## Maximum atomic spin moments of crystals that contain hafnium

Calculations with HSE06 in VASP 6.6.1 supply the maximum atomic spin moments of 18 crystals that contain hafnium, which the following table sets side by side. All calculations start from crystal structures that PBEsol has already relaxed. Unlike the other columns, the mean atomic mass needs no calculation beyond the formula itself.

| crystal | structure | max. spin moment of an atom (μB) | mean atomic mass (u) |
|---|---|---|---|
| Zr2HfTiS8 | Pmm2 | 0.1 | 55.4 |
| Hf2TiNbO8 | P2 | 0.8 | 52.1 |
| HfVO4 | P2_1 | 1.0 | 48.9 |
| Zr2HfVS8 | C222 | 1.3 | 55.7 |
| HfVS4 | Pc | 1.4 | 59.6 |
| HfRuSn2O6 | P4/mmm | 1.4 | 61.3 |
| Hf2TiWO8 | Pmmm | 1.7 | 59.7 |
| HfVSe4 | Pc | 1.8 | 90.9 |
| HfVSe4 | Cmmm | 1.8 | 90.9 |
| HfMoN2F2 | P-4m2 | 1.8 | 56.7 |
| Zr2HfVN4 | Pmm2 | 2.2 | 58.5 |
| ZrHfCrN3 | P3m1 | 2.5 | 60.6 |
| ZrHfWMoO8 | P2 | 2.5 | 56.5 |
| HfCrN2 | P4/mmm | 3.0 | 64.6 |
| HfCrCuSe4 | P2/m | 3.1 | 87.1 |
| Hf3CrN4 | Pm-3m | 3.5 | 80.4 |
| BaHfFe2O6 | R3 | 4.1 | 52.4 |
| HfTiMn2O6 | R3 | 4.5 | 43.2 |

No crystal here has a maximum atomic spin moment above that of HfTiMn2O6, 4.5 μB, and none falls below that of Zr2HfTiS8, 0.1 μB. The maximum atomic spin moment and the mean atomic mass show no clear relation in this table.